# Crystals that contain beryllium: formation energy, mean nearest-neighbour distance and band gap

Calculations with LDA, run in SIESTA, supply the formation energy, mean nearest-neighbour distance and band gap of the 8 crystals that contain beryllium in the table.

```
crystal     structure  formation energy (eV/atom)  mean nearest-neighbour distance (Å)  band gap (eV)
BePbN2          P-6m2                       0.986                                 1.99           0.00
Be2AsI           P3m1                      −0.156                                 2.24           1.30
BeAu        CsCl type                      −0.190                                 2.52           0.00
BeCd2HgTe4       Pmm2                      −0.193                                 2.61           0.72
HfBe2Co       Heusler                      −0.215                                 2.43           0.00
ZnBeS2          P-6m2                      −0.695                                 2.18           1.80
ZnBe3O4            Pm                      −2.650                                 1.66           3.89
MgBe3O4            Pm                      −2.937                                 1.66           5.63
```

As a rule, the crystals with the higher formation energy show the smaller band gap. Compare Be2AsI with HfBe2Co: the formation energy of Be2AsI, −0.156 eV/atom, exceeds that of HfBe2Co, −0.215 eV/atom, yet the band gap of Be2AsI, 1.30 eV, is larger than the 0.00 eV of HfBe2Co. LDA usually gives band gaps that are smaller than the measured values.